## Crystals of space group P-62m that contain nitrogen: elastic constant C13, elastic constant C12 and lattice parameter a

Calculations with PET-MAD-S 1.6 in UPET give the elastic constant C13, elastic constant C12 and lattice parameter a of the 6 crystals of space group P-62m that contain nitrogen listed here.

```
crystal   C13 (GPa)  C12 (GPa)   a (Å)
ZrHf5N6          90      76.01  5.3900
TaNb4VN6        115     138.00  5.0731
TaN             116     211.01  5.2203
Ta5NbN6         118     203.35  5.2192
Ta2WN3          145     282.35  5.1815
W2MoN3          230     196.89  4.9362
```

The lattice parameter a ranges from 4.9362 Å for W2MoN3 to 5.3900 Å for ZrHf5N6. There is a tendency for the elastic constant C13 to be lower where the lattice parameter a is larger. One counterexample is Ta5NbN6, whose lattice parameter a of 5.2192 Å is larger than that of TaNb4VN6 (5.0731 Å), although its elastic constant C13, 118 GPa, is higher than the 115 GPa of TaNb4VN6.